Listed are 7 crystals of space group P3m1 that contain sulfur together with their density of states near the Fermi level and maximum atomic spin moment. The numbers come from calculations with LDA (VWN), run in FLEUR MaX-R8.1. The crystal structures were relaxed beforehand with PBE+D3(BJ), a different method from the one used for the values here. The mean atomic mass in the table is taken from the formula, not from the calculations.

| crystal | DOS within 0.2 eV of the Fermi level (states/eV per atom) | mean atomic mass (u) | max. spin moment of an atom (μB) |
|---|---|---|---|
| NbReSe3S | 0.731 | 91 | 0.00 |
| NbVTeS3 | 0.728 | 61 | 0.52 |
| Re2TeS3 | 0.798 | 99 | 0.19 |
| VMoTe3S | 0.583 | 94 | 0.38 |
| VWSe3S | 0.410 | 84 | 0.54 |
| TaReSe2S2 | 0.730 | 98 | 0.00 |
| V2Se3S | 0.792 | 62 | 0.48 |

Averaged over the 3 crystals that contain rhenium, the maximum atomic spin moment is 0.06 μB, compared with 0.48 μB for the rest. Crystals with a larger maximum atomic spin moment tend to have a lower mean atomic mass, though the trend has exceptions. The trend does not hold for Re2TeS3 compared with NbReSe3S. Although Re2TeS3 has the larger maximum atomic spin moment, 0.19 μB against 0.00 μB, its mean atomic mass of 99 u is higher than the 91 u of NbReSe3S.